Comparison of volume per atom and band gap across crystals of space group P3

Each row gives the calculated volume per atom and band gap for one of 16 crystals of space group P3. The calculations used r2SCAN, run in the unnamed code.

```
crystal,volume per atom (Å³),band gap (eV)
Sc3Al3Ga2B4N12,9.82,2.24
Sc3Al3GaIn4BN12,12.59,1.69
SrAlGaGe2O8,14.89,4.07
NiAuF6,12.54,0.00
Si3GeO8,16.07,5.51
Ba2Al3InO8,15.89,3.45
Ca3Ag3AsP2,20.39,0.00
K4TaSbO6,17.14,3.52
Na3S2O,19.12,1.55
Ba2Sc3GaO8,17.87,3.70
Sc3Al3Ga3In2BN12,11.90,2.10
Na6SO5,13.80,1.88
Ba2Al3FeO8,15.27,2.82
Si6Ge2Sn3C,21.61,0.18
Ta3Nb2VN6,11.06,0.00
AlGaI6O18,14.49,3.97
```

The data give no clear trend of band gap with volume per atom. At the two ends of the range in volume per atom stand Si6Ge2Sn3C, with 21.61 Å³, and Sc3Al3Ga2B4N12, with 9.82 Å³.